### Mean nearest-neighbour distance and surface energy of films with (100) faces

This table holds calculated values of the mean nearest-neighbour distance and surface energy for 7 films with (100) faces. The calculations were done in UPET 0.3.1 at the PET-OMAD-S level.

| crystal | crystal structure | film | mean nearest-neighbour distance (Å) | surface energy (J/m²) |
|---|---|---|---|---|
| Zr3Cu2Rh(100) | Cmmm | 9.1 Å | 2.664 | 1.4 |
| SrCu2Sb2(100) | P4/nmm | 11.3 Å | 2.708 | 0.6 |
| PtGe2(100) | Pnnm | 8.6 Å | 2.449 | 1.6 |
| NaGa4(100) | I4/mmm | 8.4 Å | 2.675 | 0.6 |
| TiCu(100) | P4/nmm | 6.2 Å | 2.531 | 2.3 |
| In3AsP2(100) | I-4m2 | 4.2 Å | 2.514 | 0.5 |
| Zn2HgSeS2(100) | Imm2 | 3.9 Å | 2.310 | 0.3 |

Knowing the mean nearest-neighbour distance of a crystal here tells us little about its surface energy. SrCu2Sb2(100) has the largest mean nearest-neighbour distance of the table, 2.708 Å. At the other end is Zn2HgSeS2(100), with 2.310 Å.